### Table of elastic constant C44 and lattice parameter c for crystals with the rutile structure

Here we list 12 crystals with the rutile structure together with their elastic constant C44 and lattice parameter c. The values are results of PBEsol calculations that we run in the unnamed code.

```
crystal  C44 (GPa)  c (Å)
ZnF2            35  3.128
NbO2            92  2.885
SiO2           239  2.678
RuO2           115  3.092
GeO2           142  2.884
WO2            157  2.671
Ti2N           149  3.003
IrO2           112  3.154
HfO2           103  3.210
TiO2           120  2.939
VO2            135  2.802
SnO2            89  3.212
```

SiO2 shows the highest elastic constant C44 in the table, at 239 GPa, while ZnF2 has the lowest, at 35 GPa. The table shows a tendency for lattice parameter c to fall where elastic constant C44 rises. Compare RuO2 with NbO2: RuO2 has the higher elastic constant C44, 115 GPa against 92 GPa, while its lattice parameter c of 3.092 Å is larger than the 2.885 Å of NbO2. The series SiO2 239 GPa, GeO2 142 GPa, SnO2 89 GPa replaces one element by the next one down its group, and the elastic constant C44 drops each time.